The table lists the volume per atom and density of 7 crystals of space group Amm2, which we calculate with PET-OMat-S in UPET. The mean atomic mass does not come from the calculations but follows from the formula.

```
crystal     volume per atom (Å³)  density (g/cm³)  mean atomic mass (u)
Ta3WMo2                   16.979             15.0                   153
AgAu2Pd3                  16.569             13.7                   137
PbSnS2                    26.234              6.2                    98
MgCd2HgTe4                36.022              5.5                   120
Al3InSb4                  31.698              4.5                    85
Ga3InP4                   22.240              4.2                    56
Ca2GaSn                   28.757              3.9                    67
```

At 15.0 g/cm³, the density of Ta3WMo2 exceeds that of every other crystal here, and at 3.9 g/cm³, the density of Ca2GaSn falls below all the rest. A higher density tends to go with a higher mean atomic mass in this set.

PbSnS2 and MgCd2HgTe4 run against this tendency: PbSnS2 has the higher density of the two (6.2 g/cm³ against 5.5 g/cm³), yet its mean atomic mass, 98 u, is lower than that of MgCd2HgTe4, 120 u. MgCd2HgTe4 is the less dense of the two although its atoms are heavier. The reason is that they take up more room, with a volume per atom of 36.022 Å³ against 26.234 Å³ for PbSnS2.